# Calculated elastic constant C11, minimum optical phonon frequency and bulk modulus of crystals of two elements

The elastic constant C11, minimum optical phonon frequency and bulk modulus of 21 crystals of two elements are listed below. They were computed with UPET, using PET-OMat-S.

```
crystal   structure  C11 (GPa)  min. optical phonon at Γ (cm⁻¹)  bulk modulus (GPa)
Ir3Ru4         R-3m     621.37                            63.99               313.2
MoB2         P6/mmm     572.41                           290.82               280.6
Co3Au    Cu3Au type     256.96                            94.61               180.6
Co4Pt5       I4/mmm     308.60                            72.00               180.0
Ta3Cu    Cu3Au type     179.13                           135.15               178.7
FeSi2        P4/mmm     318.43                           214.34               173.3
Au3Pd    Cu3Au type     159.92                            86.12               143.3
Cu6Au          R-3m     206.08                            36.98               139.6
Nb3Al5       P4/mmm     181.39                           109.48               136.3
ZnO        P4_2/mnm     145.17                            55.04               120.0
Hf2V          P-3m1     160.20                            38.87               110.3
LaFe5        P6/mmm     133.84                            87.52                91.0
AlAg7         Fm-3m     108.26                            37.03                90.9
Sn3N4         I-43d     114.28                            79.65                90.6
VAg8         I4/mmm     121.35                            81.31                84.9
ScAl3    Cu3Au type     167.56                           227.29                83.4
Th2Zn        I4/mcm     105.59                            44.19                67.2
Mn4P          Pm-3m     158.99                          -129.43                52.8
SiSn       wurtzite     100.70                            45.38                52.7
AgSn3         P-6m2      71.32                            22.58                51.3
Ge15Pb         P3m1      96.80                            23.73                50.2
```

Of all crystals in the table, Ir3Ru4 has the highest elastic constant C11, at 621.37 GPa. The lowest elastic constant C11 belongs to AgSn3, at 71.32 GPa. The table shows a link between the two properties. A higher elastic constant C11 mostly comes with a higher bulk modulus. The tendency fails for Mn4P and AlAg7. Of the two, Mn4P has the higher elastic constant C11, with 158.99 GPa against 108.26 GPa. But the bulk modulus of Mn4P is lower: 52.8 GPa against 90.9 GPa.

In this table, an imaginary frequency is listed as a negative number. Such a frequency shows that the structure is not stable in this form.